# Computed in-plane Young's modulus and band gap of sheets that contain iodine

This record gives calculated in-plane Young's modulus and band gap for 10 sheets that contain iodine. The calculations were run in VASP 6.6.1 with PBE.

```
crystal     in-plane Young's modulus (N/m)  band gap (eV)
HfIN                                145.36          0.991
Hf2IBrN2                            137.35          1.063
FeI2                                 29.10          0.000
MnI2                                 26.33          1.173
LiAlI4                               21.71          1.681
ZnAl2P2I2                            21.67          1.764
ZnAlGaP2I2                           20.48          1.822
ZnGa2P2I2                            20.01          1.815
ZnCdI4                               19.41          2.221
PbI2                                 13.08          2.516
```

Crystals with a higher in-plane Young's modulus generally had a smaller band gap. HfIN and FeI2 went against this trend. HfIN had the higher in-plane Young's modulus of the two (145.36 N/m against 29.10 N/m), yet its band gap was larger: 0.991 eV against 0.000 eV. The band gap ranged from 0.000 eV for FeI2 to 2.516 eV for PbI2.